# Overview of the effective electron mass and band gap of crystals that contain tin

For 11 crystals that contain tin, I calculated the effective electron mass and band gap with r2SCAN+D3(BJ) as implemented in VASP 6.6.1. The results are collected in the following table. The crystal structures had been relaxed with r2SCAN before these calculations. Unlike the other columns, the mean atomic mass was not calculated but obtained from the formula.

| crystal | structure | electron mass (mₑ) | band gap (eV) | mean atomic mass (u) |
|---|---|---|---|---|
| Si3SnSe7S | P1 | 1.28 | 2.272 | 65.65 |
| Si2Sn2Se7S | P1 | 0.86 | 2.027 | 73.20 |
| Si2GeSnO8 | P3 | 0.59 | 3.630 | 31.29 |
| Mg2GeSnO6 | Cc | 0.39 | 2.700 | 33.59 |
| SrCaSn2O6 | Pmma | 0.36 | 2.684 | 46.11 |
| SiGeSn2O8 | Pmmm | 0.25 | 1.812 | 38.84 |
| MgSnAsP | I2_12_12_1 | 0.13 | 1.358 | 62.23 |
| Sn3N4 | P6_3/m | 0.11 | 0.541 | 58.88 |
| Sn3N4 | I-43d | 0.10 | 0.554 | 58.88 |
| ZnCu2SnSeS3 | C2 | 0.09 | 0.404 | 60.79 |
| Cd2Sn2AsP3 | C2 | 0.05 | 0.570 | 78.76 |

The effective electron mass ranges from 0.05 mₑ for Cd2Sn2AsP3 to 1.28 mₑ for Si3SnSe7S. Crystals with a larger band gap tend to have a larger effective electron mass as well, although the trend is not without exceptions. For Si2GeSnO8 and Si3SnSe7S, the trend is reversed: Si2GeSnO8 has the larger band gap of the two (3.630 eV and 2.272 eV), but the effective electron mass of Si2GeSnO8 (0.59 mₑ) is smaller than that of Si3SnSe7S (1.28 mₑ). I find a mean effective electron mass of 0.74 mₑ for the 4 crystals that contain silicon, and 0.18 mₑ for the rest.